Below are band gap, ionisation energy and electron affinity for 7 films with (11-20) faces that contain oxygen. They come from calculations with r2SCAN, carried out in VASP 6.6.1. The structures used here come from earlier relaxations with PBEsol.

| crystal | crystal structure | film | band gap (eV) | ionisation energy (eV) | electron affinity (eV) |
|---|---|---|---|---|---|
| LaYO3(11-20) | P3m1 | 7.6 Å | 3.379 | 4.3 | 0.964 |
| Y6Sc3Al3Se4O14(11-20) | – | 8 Å, Se at the surface | 2.927 | 7.1 | 4.135 |
| CaSb2O6(11-20) | P-31m | 7.9 Å | 2.178 | 7.5 | 5.319 |
| YCuSO(11-20) | R3m | 11.4 Å | 1.834 | 4.0 | 2.175 |
| Zn3CdO4(11-20) | P3m1 | 4.9 Å | 1.686 | 6.1 | 4.381 |
| LiInO2(11-20) | R-3m | 4.8 Å | 1.583 | 5.3 | 3.694 |
| ScInSO(11-20) | – | 7 Å, O at the surface | 1.543 | 4.6 | 3.099 |

Ionisation energy and band gap do not appear to be connected in any clear way here. The 3 crystals that contain yttrium have a mean band gap of 2.713 eV, the others one of 1.748 eV. LaYO3(11-20) has the largest band gap here, at 3.379 eV, and ScInSO(11-20) the smallest, at 1.543 eV.